Data brief on crystals of space group Pmc2_1 that contain oxygen: band gaps

For 9 crystals of space group Pmc2_1 that contain oxygen, I give the band gaps below. These are calculated values, obtained with HSE06@PBE as implemented in GPAW 26.7.0. Before these calculations, all structures were relaxed with PBE. Mean atomic masses come from the chemical formulas and are not part of the computed results.

```
crystal,band gap (eV),mean atomic mass (u)
TaSbO5,3.30,54.67
MgZnSn2O6,2.99,42.31
BaPbS2O8,5.84,44.72
AgBiO2,1.62,87.21
TaNbO5,4.55,50.55
MgHf2ZnO6,5.15,54.27
MgZnGe2O6,3.83,33.09
LiHO,6.33,7.98
MgZnSi2O6,6.37,24.18
```

I find the largest band gap for MgZnSi2O6 (6.37 eV) and the smallest for AgBiO2 (1.62 eV). I see a tendency for a larger band gap to go with a lower mean atomic mass. It is not without exceptions. I note an exception in MgHf2ZnO6 and MgZnSn2O6. The band gap is 5.15 eV for MgHf2ZnO6 and 2.99 eV for MgZnSn2O6, and the mean atomic mass is 54.27 u and 42.31 u, so the mean atomic mass of MgHf2ZnO6 is higher. I see a steady fall of the band gap in the series MgZnSi2O6 6.37 eV, MgZnGe2O6 3.83 eV, MgZnSn2O6 2.99 eV, where one element moves down its group. Whether each crystal here can actually be made is beyond what these calculations show. Some exist only on paper.